Calculated minimum optical phonon frequency and mean nearest-neighbour distance of crystals that contain oxygen

We calculated the minimum optical phonon frequency and mean nearest-neighbour distance of 10 crystals that contain oxygen with PBE+U. The runs were done in the unnamed code. The table shows the results.

\begin{tabular}{lrrr}
\hline
crystal & structure & min. optical phonon at Γ (cm⁻¹) & mean nearest-neighbour distance (Å) \\
\hline
Li2ZnSeO & P4/mmm & -33 & 2.1606 \\
TiGeO4 & Cmmm & 150 & 1.9330 \\
ScGaCu2O4 & P-3m1 & 47 & 1.9280 \\
SnSiO4 & F-43m & -123 & 1.6709 \\
AlGaCu2O4 & P-3m1 & 55 & 1.9233 \\
Na2O & Pn-3m & 18 & 2.1847 \\
HfGeO4 & Cmmm & 135 & 1.9596 \\
GaInCu2O4 & P-3m1 & 40 & 1.9434 \\
HfGeO4 & P-4m2 & 34 & 1.9554 \\
SrCaHf2O6 & Cmmm & -100 & 2.1820 \\
\hline
\end{tabular}

The largest value of the minimum optical phonon frequency is 150 cm⁻¹, for TiGeO4. The smallest is -123 cm⁻¹, for SnSiO4. The mean nearest-neighbour distance and the minimum optical phonon frequency show no clear relation in this table. Mean minimum optical phonon frequency of the 3 crystals that contain germanium: 106 cm⁻¹. Mean minimum optical phonon frequency of the others: -14 cm⁻¹. For TiGeO4, the mean nearest-neighbour distance is 1.9330 Å and the minimum optical phonon frequency is 150 cm⁻¹. For GaInCu2O4, they are 1.9434 Å and 40 cm⁻¹. So the mean nearest-neighbour distance matches closely, but the minimum optical phonon frequency clearly differs.

In the table, a negative phonon frequency stands for an imaginary frequency. An imaginary frequency means that the structure is not stable in this form.